Computed density, volume per atom and density of states near the Fermi level of crystals of space group C2/m

We calculated the density, volume per atom and density of states near the Fermi level of 8 crystals of space group C2/m with PBEsol. The calculations were run in VASP 6.6.1, and the results are collected in the table below.

| crystal | density (g/cm³) | volume per atom (Å³) | DOS within 0.2 eV of the Fermi level (states/eV per atom) |
|---|---|---|---|
| CrMoB8 | 5.0 | 7.86 | 0.10 |
| In2Se3 | 5.8 | 26.86 | 0.11 |
| Na4NiPdAs4 | 4.3 | 21.27 | 0.18 |
| Zr2HfCrN4 | 9.0 | 10.88 | 0.32 |
| Hf4TiN5 | 12.6 | 10.98 | 0.35 |
| Hg2TeSe | 10.0 | 25.33 | 0.42 |
| W6Mo | 18.1 | 15.68 | 0.48 |
| MnCoNi2 | 8.9 | 10.73 | 1.29 |

Broadly, the density of states near the Fermi level follows the density: a higher density mostly goes with a higher density of states near the Fermi level. One exception is Hf4TiN5. Its density is higher than that of MnCoNi2 (12.6 g/cm³ against 8.9 g/cm³), yet its density of states near the Fermi level is lower (0.35 states/eV per atom against 1.29 states/eV per atom). The density hardly differs between Zr2HfCrN4 and MnCoNi2, at 9.0 g/cm³ and 8.9 g/cm³. Their densities of states near the Fermi level, 0.32 states/eV per atom and 1.29 states/eV per atom, differ clearly.